Below: mean nearest-neighbour distance and formation energy for 8 crystals of space group P-42m that contain arsenic, as calculated with PBE in VASP.

```
crystal    mean nearest-neighbour distance (Å)  formation energy (eV/atom)
Zn3Cd3As4                                 2.65                        0.05
MgZn5As4                                  2.57                       -0.06
Ga4Sb2AsP                                 2.51                       -0.22
Ga4SbAsP2                                 2.46                       -0.28
Al4SbAsP2                                 2.46                       -0.42
Li7MnAs4                                  2.48                       -0.50
In4SbAsP2                                 2.65                       -0.17
ZrCoAs                                    2.55                       -0.47
```

In most cases, a crystal with a higher formation energy also showed a larger mean nearest-neighbour distance. Ga4SbAsP2 and ZrCoAs were one exception. Although Ga4SbAsP2 had the higher formation energy (-0.28 eV/atom, against -0.47 eV/atom for ZrCoAs), its mean nearest-neighbour distance of 2.46 Å was smaller than the 2.55 Å of ZrCoAs.